Films with (11-20) faces: calculated mean nearest-neighbour distance and electron affinity

The following table contains calculated mean nearest-neighbour distance and electron affinity for 14 films with (11-20) faces. All calculations used r2SCAN and were run in VASP 6.6.1.

```
crystal            crystal structure    film  mean nearest-neighbour distance (Å)  electron affinity (eV)
CdTe(11-20)                 wurtzite  11.5 Å                                 2.80                    3.71
MgHgTe2(11-20)                   R3m   6.9 Å                                 2.77                    3.87
AlIn2Sb3(11-20)                 P3m1   6.8 Å                                 2.75                    4.51
SrZrPI(11-20)                    R3m   8.1 Å                                 2.74                    2.14
ZnCd4Te4Se(11-20)                R3m   8.9 Å                                 2.69                    3.81
KInS2(11-20)                    R-3m   5.9 Å                                 2.66                    2.60
MgPbSe2(11-20)                  R-3m   8.1 Å                                 2.64                    3.19
CdPbSeS(11-20)                  P3m1   6.1 Å                                 2.61                    3.64
Cd2PCl(11-20)                   P3m1   6.4 Å                                 2.50                    4.10
Al2SbAs(11-20)                  P3m1  10.4 Å                                 2.49                    3.85
ZnHgSe2(11-20)                   R3m  10.4 Å                                 2.48                    4.52
Ga3AlAs4(11-20)                 P3m1  10.0 Å                                 2.43                    3.82
InBSb2(11-20)                   P3m1   4.0 Å                                 2.36                    4.22
LaLuO3(11-20)                   P3m1   3.7 Å                                 2.15                    1.32
```

Within this set, the electron affinity shows no systematic dependence on the mean nearest-neighbour distance.